Net spin moments per atom of crystals that contain lithium: Calculated Values

The table lists the net spin moments per atom of 14 crystals that contain lithium, calculated with LDA in SIESTA 5.4.2. The crystal structures were relaxed beforehand with PBEsol. The mean atomic mass comes from the chemical formula, not from the calculations.

```json
[
  {"crystal": "Li3FeN2 (Ibam)", "mean atomic mass (u)": 17, "net moment per atom (μB)": 0.01},
  {"crystal": "NaLiFe2F6 (Amm2)", "mean atomic mass (u)": 26, "net moment per atom (μB)": 0.80},
  {"crystal": "LiVI2F (P2/m)", "mean atomic mass (u)": 66, "net moment per atom (μB)": 0.00},
  {"crystal": "BaLi9Co2 (P6/mmm)", "mean atomic mass (u)": 26, "net moment per atom (μB)": 0.18},
  {"crystal": "LiVFeO4 (Cmcm)", "mean atomic mass (u)": 25, "net moment per atom (μB)": 0.57},
  {"crystal": "LiFe6Si2Ge2 (R3m)", "mean atomic mass (u)": 49, "net moment per atom (μB)": 0.82},
  {"crystal": "CaLi9Co2 (P6/mmm)", "mean atomic mass (u)": 18, "net moment per atom (μB)": 0.20},
  {"crystal": "Li4In2CoCu (R3m)", "mean atomic mass (u)": 47, "net moment per atom (μB)": 0.00},
  {"crystal": "Sr3LiIrO6 (R-3c)", "mean atomic mass (u)": 51, "net moment per atom (μB)": 0.12},
  {"crystal": "LiCr2O4 (spinel)", "mean atomic mass (u)": 25, "net moment per atom (μB)": 0.71},
  {"crystal": "LiNiO2 (C2/m)", "mean atomic mass (u)": 24, "net moment per atom (μB)": 0.25},
  {"crystal": "LiCrS2 (C2/m)", "mean atomic mass (u)": 31, "net moment per atom (μB)": 0.00},
  {"crystal": "LiNbCoO4 (P4_322)", "mean atomic mass (u)": 32, "net moment per atom (μB)": 0.43},
  {"crystal": "LiMnPO4 (I-4)", "mean atomic mass (u)": 22, "net moment per atom (μB)": 0.71}
]
```

For the rest of the table the mean net spin moment per atom is 0.26 μB, compared with 0.55 μB for the 4 crystals that contain iron. Across the table, the mean atomic mass says little about the net spin moment per atom.